Below are calculated values of the maximum atomic spin moment, formation energy, band gap and density for 10 crystals of space group R-3. The method throughout was PBE, run in VASP.

| crystal | max. spin moment of an atom (μB) | formation energy (eV/atom) | band gap (eV) | density (g/cm³) |
|---|---|---|---|---|
| FeCu5Sn6 | 1.86 | 0.0145 | 0.0 | 7.9 |
| VCrTe3 | 3.16 | −0.2364 | 0.0 | 6.4 |
| FeNiO3 | 1.30 | −1.0600 | 0.0 | 5.9 |
| CdCoC2O6 | 2.62 | −1.2494 | 0.5 | 4.5 |
| CdCo2Sb2P6O24 | 2.98 | −1.7733 | 0.2 | 3.8 |
| LiFePO4 | 3.50 | −1.8867 | 0.0 | 3.2 |
| Li8VO6 | 0.97 | −2.0120 | 0.0 | 2.7 |
| LiMnPO4 | 4.49 | −2.0626 | 1.8 | 3.1 |
| CaCrB2O6 | 2.07 | −2.4287 | 0.0 | 3.3 |
| LiMnF3 | 4.56 | −2.5740 | 2.5 | 3.4 |

Density and formation energy broadly go together here: a higher density usually comes with a higher formation energy. Compare LiMnF3 and Li8VO6. Although LiMnF3 has the higher density (3.4 g/cm³, with 2.7 g/cm³ for Li8VO6), its formation energy is lower, at −2.5740 eV/atom against −2.0120 eV/atom.